The table below lists the net spin moment per atom and formation energy of 6 crystals that contain lead, calculated with PBE in Quantum ESPRESSO. Unlike the other columns, the mean atomic mass is derived from the formula rather than from the calculations.

```
crystal             net moment per atom (μB)  mean atomic mass (u)  formation energy (eV/atom)
HfFe2PbO6 (R32)                         0.72                 59.34                     −1.6387
NbFePb2O6 (Pmm2)                        0.50                 65.91                     −1.7232
PtMoPb2Cl12 (C2/m)                      0.12                 70.68                     −0.8825
SrNi4PbO6 (Cmmm)                        0.12                 52.13                     −1.0826
Mn2Pb2AsP (P4mm)                        0.00                105.03                     −0.0994
MnCdPb2O4 (P4/mmm)                      0.00                 80.72                     −1.0556
```

Among these crystals, Mn2Pb2AsP shows the highest formation energy (−0.0994 eV/atom), while NbFePb2O6 shows the lowest (−1.7232 eV/atom). Crystals with a higher formation energy generally have a smaller net spin moment per atom. Compared with NbFePb2O6, HfFe2PbO6 has a higher formation energy (−1.6387 eV/atom versus −1.7232 eV/atom) but a larger net spin moment per atom (0.72 μB versus 0.50 μB), contrary to the general pattern.